For 8 crystals that contain hafnium I have put together the maximum zone-centre phonon frequency without LO shift, longitudinal speed of sound and bulk modulus below. None of these numbers are measured. They come from MACE-MPA-0 calculations run in MACE. I should add that the mean atomic mass was not calculated in the runs. You get it from the formula alone.

```
crystal,"max. phonon at Γ, no LO shift (cm⁻¹)",mean atomic mass (u),longitudinal speed of sound (km/s),bulk modulus (GPa)
HfTaSiC (P4/mmm),426,100,5.401,186.65
ZrHf3N4 (Pm-3m),476,85,6.072,275.39
Zr2Hf3CN4 (R3m),508,79,6.534,262.91
Hf3Nb2C5 (R-3m),687,78,7.165,294.83
Hf2ZnPt (P4mm),153,154,3.824,138.27
ZrHfVN3 (I4mm),586,60,6.651,249.84
Ba3ZrHf2O9 (P4/mmm),736,67,6.156,156.04
HfGeO4 (P4/nbm),757,53,6.321,229.60
```

The bulk modulus is highest for Hf3Nb2C5 (294.83 GPa) and lowest for Hf2ZnPt (138.27 GPa). As a rough guide, the crystals whose longitudinal speed of sound is higher are mostly also the ones whose bulk modulus is higher. An example that does not fit is ZrHfVN3, whose longitudinal speed of sound of 6.651 km/s is higher than the 6.072 km/s of ZrHf3N4, while its bulk modulus, at 249.84 GPa, is lower than the 275.39 GPa of ZrHf3N4.